### Crystals of two elements: volume per atom and Young's modulus

Here is what I got for 10 crystals of two elements. The table lists their volume per atom and Young's modulus, all calculated with PET-MAD-S 1.6 in UPET.

| crystal | volume per atom (Å³) | Young's modulus (GPa) |
|---|---|---|
| ZrNi (CsCl type) | 16.305 | 51.4 |
| PbTe (rock salt) | 35.148 | 51.4 |
| Si3Sn (P3m1) | 23.566 | 102.7 |
| LaS (rock salt) | 25.598 | 114.4 |
| RuSb4 (P2_1/c) | 25.262 | 117.2 |
| RbC8 (P6/mmm) | 13.355 | 122.1 |
| Al7Ru (Cmmm) | 14.856 | 140.7 |
| Zn2C (P4_2/mnm) | 12.360 | 176.8 |
| Pt4Ru (I4/mmm) | 14.941 | 191.2 |
| VN (rock salt) | 8.648 | 288.9 |

I see a tendency for a larger volume per atom to come with a lower Young's modulus, with a few entries that don't follow it. It doesn't hold for every pair. For LaS I get a volume per atom of 25.598 Å³ and a Young's modulus of 114.4 GPa, for ZrNi a volume per atom of 16.305 Å³ and a Young's modulus of 51.4 GPa, so LaS has the larger volume per atom but its Young's modulus is higher.